Volume per atom, formation energy, density of states at the Fermi level and density across crystals of space group R-3m

In this section we look at 7 crystals of space group R-3m, whose volume per atom, formation energy, density of states at the Fermi level and density were calculated with LDA in the unnamed code and are given in the table below.

```
crystal	volume per atom (Å³)	formation energy (eV/atom)	DOS at the Fermi level (states/eV per atom)	density (g/cm³)
Zn6As3P	18.621	0.0600	0.2	5.78
ZnAl7	15.527	0.0040	0.4	3.40
Hg6As3P	24.685	0.3217	0.5	9.82
Al7Pb	18.160	0.1268	0.4	4.53
Al7In	17.085	0.0601	0.4	3.69
Al7Ga	16.150	0.0013	0.4	3.32
MgAl7	16.445	0.0108	0.4	2.69
```

The formation energy ranges from 0.0013 eV/atom for Al7Ga up to 0.3217 eV/atom for Hg6As3P. On the whole, crystals with a higher formation energy also tend to have a larger volume per atom, although the trend is not without exceptions. Looking closely, ZnAl7 and Al7Ga do not fit the pattern. The formation energy is 0.0040 eV/atom for ZnAl7 and 0.0013 eV/atom for Al7Ga, while the volume per atom is 15.527 Å³ for ZnAl7 and 16.150 Å³ for Al7Ga, so the volume per atom of ZnAl7 is smaller.